We collect here the distance to the site's neighbours and change in volume per atom of 12 point defects in crystals that contain indium. Each value was computed with PBEsol using the unnamed code.

```
crystal     crystal structure                      defect  mean distance to neighbours (Å)  change in volume (%)
InAlN2                     Cm   P-doped, cell of 32 atoms                            2.319                 3.743
Ga3InSbAs3                 Cm                     8.33% C                            2.093                -3.895
In4AsP3                    Cm  Sn-doped, cell of 32 atoms                            2.601                 1.055
Al2In3As5                 R3m  Hg-doped, cell of 40 atoms                            2.590                -0.258
Sc3InN                  Pm-3m  Cd-doped, cell of 35 atoms                            3.114                -0.021
In3Pd2                  P-3m1  Pb-doped, cell of 30 atoms                            2.793                 0.940
InRh                CsCl type  Cd-doped, cell of 32 atoms                            2.792                -0.189
In2AuSb3                 Imm2  Cd-doped, cell of 30 atoms                            2.800                -0.506
GaIn4P5                   R3m  Pb-doped, cell of 30 atoms                            2.673                 1.642
InAs              zinc blende                     12.5% B                            2.225                -7.578
Ga3InAs4                P-43m  Cd-doped, cell of 32 atoms                            2.590                 1.019
GaInP2                     Cm  Se-doped, cell of 36 atoms                            2.550                 1.148
```

Across the table, the distance to the site's neighbours is largest for Cd-doped Sc3InN and smallest for Ga3InSbAs3 with 8.33% C. The two values are 3.114 Å and 2.093 Å. Knowing the change in volume per atom of a crystal in this table says little about its distance to the site's neighbours. A mean distance to the site's neighbours of 2.420 Å is found for the 5 crystals that contain arsenic. The other crystals give a mean of 2.720 Å.